Here are calculated values for 7 crystals of space group P4/mbm that contain oxygen, covering lattice parameter a and band gap, obtained with PBE using VASP.

| crystal | a (Å) | band gap (eV) |
|---|---|---|
| LiTaO3 | 5.426 | 2.392 |
| HfPbO3 | 5.818 | 2.253 |
| Sr2ZrTiO6 | 5.688 | 1.952 |
| TaAgO3 | 5.593 | 1.696 |
| Sr2HfRuO6 | 5.661 | 0.000 |
| SrNbO3 | 5.724 | 0.000 |
| Sr2ZrRuO6 | 5.675 | 0.000 |

The lattice parameter a spans from 5.426 Å for LiTaO3 up to 5.818 Å for HfPbO3. Comparing the lattice parameter a with the band gap row by row, no consistent pattern shows up. Sr2ZrTiO6 and Sr2ZrRuO6 have nearly the same lattice parameter a (5.688 Å and 5.675 Å), yet their band gap differs clearly, at 1.952 eV and 0.000 eV.